**Degree of spin polarisation near the Fermi level, maximum atomic spin moment and density of states near the Fermi level across crystals that contain cobalt**

The table below collects the degree of spin polarisation near the Fermi level, maximum atomic spin moment and density of states near the Fermi level for 10 crystals that contain cobalt, computed with TPSS in VASP 6.6.1.

```
crystal	degree of spin polarisation (%)	max. spin moment of an atom (μB)	DOS within 0.2 eV of the Fermi level (states/eV per atom)
MnCo (CsCl type)	81.49	2.80	0.826
CoNi4PdPt2 (Pmmm)	64.93	1.90	1.281
FeCo3 (Cu3Au type)	63.66	2.59	0.866
CoCu (Cmmm)	61.51	1.65	0.817
FeCo (CsCl type)	57.85	2.77	0.660
CoRu (CsCl type)	34.62	1.47	1.533
SrCo2P2 (I4/mmm)	34.38	0.40	0.627
CoNiSi2 (Pmm2)	22.06	0.38	0.308
TiCoNiIr (Pmmm)	18.62	1.03	0.752
Co3Ir3W2 (Amm2)	2.88	0.79	0.561
```

- Of all the crystals here, MnCo gives the largest maximum atomic spin moment, 2.80 μB, and CoNiSi2 the smallest maximum atomic spin moment, 0.38 μB.
- There's a trend here: go to a larger maximum atomic spin moment and the degree of spin polarisation near the Fermi level tends to be higher too.
- Take FeCo and CoNi4PdPt2, though. The maximum atomic spin moment of FeCo is larger, 2.77 μB to 1.90 μB, but its degree of spin polarisation near the Fermi level, at 57.85 %, is lower than the 64.93 % of CoNi4PdPt2.